### On the elastic constant C12, elastic constant C11 and band gap of crystals that contain tellurium

Calculations with PBE in VASP 6.6.1 gave the elastic constant C12, elastic constant C11 and band gap of 7 crystals that contain tellurium, which are collected in the table below.

```
crystal         structure  C12 (GPa)  C11 (GPa)  band gap (eV)
SrTe            rock salt      11.00      75.10          1.768
InTlTe2            I4/mcm      13.86      28.43          0.579
CaTe2                Pa-3      19.82      47.20          1.723
PbTe          zinc blende      23.43      26.79          0.632
Be2Cd2Te3Se           R3m      27.69      72.73          0.844
Zn3Cd2Te3Se2          R3m      29.81      70.00          0.190
Zn2TeSe               R3m      32.11      85.53          0.477
```

The band gap and the elastic constant C12 generally moved in opposite directions: a larger band gap mostly went with a lower elastic constant C12. This tendency did not hold for Be2Cd2Te3Se and InTlTe2. Although Be2Cd2Te3Se had the larger band gap (0.844 eV against 0.579 eV), its elastic constant C12 of 27.69 GPa was higher than the 13.86 GPa of InTlTe2. Of the crystals in the table, SrTe had the largest band gap, at 1.768 eV, and Zn3Cd2Te3Se2 the smallest, at 0.190 eV.